The following table holds the density of states near the Fermi level and distance to the site's neighbours of 6 point defects in crystals that contain silver. The values come from calculations in the unnamed plane-wave code with HSE12s.

```
crystal	crystal structure	defect	DOS within 0.4 eV of the Fermi level (states/eV per atom)	mean distance to neighbours (Å)
TiAg	P4/nmm	Ta-doped, cell of 32 atoms	0.40	2.8896
AgPtBi2	P-3m1	Sb-doped, cell of 36 atoms	0.31	2.8468
Ag	P6_3/mmc	Sb-doped, cell of 36 atoms	0.25	2.9846
BaMgAgGe2	I-4m2	In-doped, cell of 45 atoms	0.24	2.8438
Ag3Pt	Cu3Au type	Ni-doped, cell of 32 atoms	0.24	2.8478
AgBF5	P4/n	10% O	0.20	1.9575
```

The density of states near the Fermi level is highest for Ta-doped TiAg, at 0.40 states/eV per atom, and lowest for AgBF5 with 10% O, at 0.20 states/eV per atom. Crystals with a larger distance to the site's neighbours tend to have a higher density of states near the Fermi level. Sb-doped Ag and Ta-doped TiAg depart from this tendency. The distance to the site's neighbours of Sb-doped Ag is larger (2.9846 Å against 2.8896 Å), but its density of states near the Fermi level is lower (0.25 states/eV per atom against 0.40 states/eV per atom).